Minimum direct gap, mean nearest-neighbour distance and electron affinity across films that contain tin

We ran rev-vdW-DF2 calculations in VASP on 6 films that contain tin, and the table shows the resulting minimum direct gap, mean nearest-neighbour distance and electron affinity.

| crystal | crystal structure | film | minimum direct gap (eV) | mean nearest-neighbour distance (Å) | electron affinity (eV) |
|---|---|---|---|---|---|
| MgSn2PbS4(110) | – | 12 Å, Mg at the surface | 1.1 | 2.61 | 3.4 |
| Sn2SeS(001) | – | 12 Å, S at the surface | 0.7 | 2.67 | 3.8 |
| PbSnS2(110) | – | 12 Å, Pb at the surface | 1.0 | 2.68 | 3.3 |
| SnSe(110) | rock salt | 8.4 Å | 0.8 | 2.80 | 4.0 |
| SnPb2Se3(110) | – | 13 Å, Sn at the surface | 0.8 | 2.88 | 4.4 |
| GeSnTe2(11-20) | – | 8 Å, Sn at the surface | 0.3 | 2.90 | 4.1 |

The electron affinity ranges from 3.3 eV for PbSnS2(110) up to 4.4 eV for SnPb2Se3(110). There is a general tendency for the mean nearest-neighbour distance to be larger in crystals whose electron affinity is larger, with some exceptions. One exception to this is MgSn2PbS4(110), which has a larger electron affinity than PbSnS2(110) (3.4 eV against 3.3 eV), yet its mean nearest-neighbour distance of 2.61 Å is smaller than the 2.68 Å of PbSnS2(110). Taken as a group, the 3 crystals that contain sulfur have a mean electron affinity of 3.5 eV, the others one of 4.2 eV.